We calculated the minimum direct gaps of 6 crystals that contain carbon with r2SCANh, using the unnamed plane-wave code. The results are collected in the table. The structures used here had been relaxed beforehand with HSE06+D3. The mean atomic mass needed no calculation beyond the formula.

```
crystal,structure,mean atomic mass (u),minimum direct gap (eV)
SnH9C3Cl,P2_1/m,14.2,5.9
PbH9C3Cl,P2_1/m,20.6,5.0
H3C4S2NO,P-1,13.2,2.0
CF4,C2/c,17.6,11.5
CS14,R-3m,30.7,3.6
SiH9C3Cl,P2_1/m,7.8,7.1
```

Across the table, the mean atomic mass gave no clear indication of the minimum direct gap.

Calculations of this kind do not show whether all of these crystals can be made, and some of them exist only on paper.